**Point defects in crystals that contain scandium: outward shift of the neighbours, defect formation energy and maximum shift of a host atom**

This table gives the outward shift of the neighbours, defect formation energy and maximum shift of a host atom of 9 point defects in crystals that contain scandium. The figures were calculated, using PET-OMat-S+D3(BJ) within UPET.

```
crystal     crystal structure                                               defect  mean outward shift of neighbours (Å)  defect formation energy (eV)  max. shift of a host atom (Å)
Sc3BiO6                    R3                  Sc-on-Bi antisite, cell of 40 atoms                                  -0.2                          -5.6                          0.281
Sc3Ga2InN6               P3m1                  Sc-on-In antisite, cell of 48 atoms                                   0.0                          -4.5                          0.054
LaScAl2O6                Imm2                  Sc-on-La antisite, cell of 40 atoms                                  -0.2                           0.8                          0.351
ScSb3Te6                  R3m           Te vacancy (site 4 of 6), cell of 29 atoms                                  -0.2                           1.4                          0.197
Sc4AlN5                  C2/m  N vacancy (next to 2 Al and 4 Sc), cell of 29 atoms                                   0.1                           3.8                          0.111
YSc2N3                   C2/m            N vacancy (site 3 of 4), cell of 23 atoms                                   0.1                           3.8                          0.118
MgSc4ZnS8               F-43m  S vacancy (next to 1 Mg and 3 Sc), cell of 27 atoms                                  -0.1                           4.3                          0.536
Sc3InN4                  Cmmm           Sc vacancy (site 2 of 2), cell of 31 atoms                                   0.1                           9.4                          0.143
ScAl2InO6                  R3                         Sc vacancy, cell of 39 atoms                                   0.2                          12.3                          0.487
```

Of the crystals listed, the Sc vacancy in ScAl2InO6 has the highest defect formation energy (12.3 eV) and the Sc-on-Bi antisite in Sc3BiO6 the lowest (-5.6 eV). As a general trend, a crystal with a higher defect formation energy tends to have a larger outward shift of the neighbours too. One case running against this is the Te vacancy in ScSb3Te6, whose defect formation energy (1.4 eV) exceeds that of the Sc-on-In antisite in Sc3Ga2InN6 (-4.5 eV) while its outward shift of the neighbours (-0.2 Å) is smaller than that of the Sc-on-In antisite in Sc3Ga2InN6 (0.0 Å). Defect energies are for neutral defects, with atoms exchanged with the pure elements.